The table below gives change in volume per atom, substitution energy and maximum gap near the Fermi level for 6 point defects in crystals that contain platinum, all calculated with PBEsol using VASP 6.6.1.

```
crystal   crystal structure                      defect  change in volume (%)  substitution energy (eV)  max. gap near the Fermi level (eV)
Li2PtH4              I4/mmm  Cu-doped, cell of 28 atoms                -2.763                       2.4                               0.873
PtP2                   Pa-3  As-doped, cell of 48 atoms                 0.483                       0.5                               1.117
TiPtSn         half-Heusler  Ta-doped, cell of 24 atoms                 0.486                       1.6                               0.857
KPt2S3                 R-3m   P-doped, cell of 24 atoms                 0.571                       1.0                               0.366
NaPt2Se3             P6_3mc  Sb-doped, cell of 24 atoms                 0.812                       1.1                               0.334
PtS                P4_2/mmc  Bi-doped, cell of 32 atoms                 3.213                       1.2                               0.349
```

The largest change in volume per atom in the table belongs to Bi-doped PtS (3.213 %), the smallest to Cu-doped Li2PtH4 (-2.763 %). Where the change in volume per atom is larger, the maximum gap near the Fermi level is usually smaller. One exception is As-doped PtP2: its change in volume per atom is larger than that of Cu-doped Li2PtH4 (0.483 % against -2.763 %), yet its maximum gap near the Fermi level is larger (1.117 eV against 0.873 eV).